The table holds calculated mean nearest-neighbour distance and density of 16 crystals of space group P6_3/mmc. Method: PBE. Program: Quantum ESPRESSO. The mean atomic mass follows directly from the formula. It was not calculated.

```
crystal   mean nearest-neighbour distance (Å)  density (g/cm³)  mean atomic mass (u)
LiCuH2                                 1.9481              4.1                    18
YScO3                                  2.1141              4.4                    36
Ti3AlSi2                               2.5464              3.6                    38
CrSi                                   2.3298              3.8                    40
ZrAl2                                  2.7730              4.5                    48
Zr2CS                                  2.4174              6.1                    57
BaSnO3                                 2.2910              5.9                    61
Ti2Sn                                  2.7681              6.5                    71
Ge                                     2.4874              5.1                    73
CsTiBr3                                2.9151              4.2                    84
Ti3Bi                                  2.8851              7.8                    88
Cs3ClO                                 3.0394              3.9                    90
BaZrSe3                                2.8781              5.3                    93
TaC                                    2.1421             12.2                    96
In                                     3.3834              6.9                   115
Ba3BiAs                                3.2944              5.3                   139
```

The mean nearest-neighbour distance is largest for In (3.3834 Å) and smallest for LiCuH2 (1.9481 Å). A higher mean atomic mass mostly goes with a larger mean nearest-neighbour distance. TaC does not follow this. Its mean atomic mass is higher than that of ZrAl2, 96 u against 48 u. Yet its mean nearest-neighbour distance is smaller: 2.1421 Å against 2.7730 Å.